### On the elastic constant C12, elastic constant C33 and shear modulus of crystals of space group P4/mmm that contain bromine

The elastic constant C12, elastic constant C33 and shear modulus of 6 crystals of space group P4/mmm that contain bromine were calculated with PBEsol by means of Quantum ESPRESSO. The values are reported in the table below.

| crystal | C12 (GPa) | C33 (GPa) | shear modulus (GPa) |
|---|---|---|---|
| CsPbBrCl2 | 8.45 | 55 | 10 |
| K2CuBr4 | 8.88 | 23 | 7 |
| NaLiBr2 | 18.53 | 50 | 15 |
| Tl2BrCl | 21.97 | 46 | 11 |
| Li6BrClO2 | 33.60 | 96 | 40 |
| MgZr2BrN3 | 104.43 | 261 | 68 |

As a rule, though not without exceptions, the crystals with the higher shear moduli are also those with the higher elastic constants C12. The tendency does not hold for CsPbBrCl2 and K2CuBr4. Here CsPbBrCl2 has the higher shear modulus (10 GPa, against 7 GPa for K2CuBr4), but its elastic constant C12, 8.45 GPa, is lower than the 8.88 GPa found for K2CuBr4.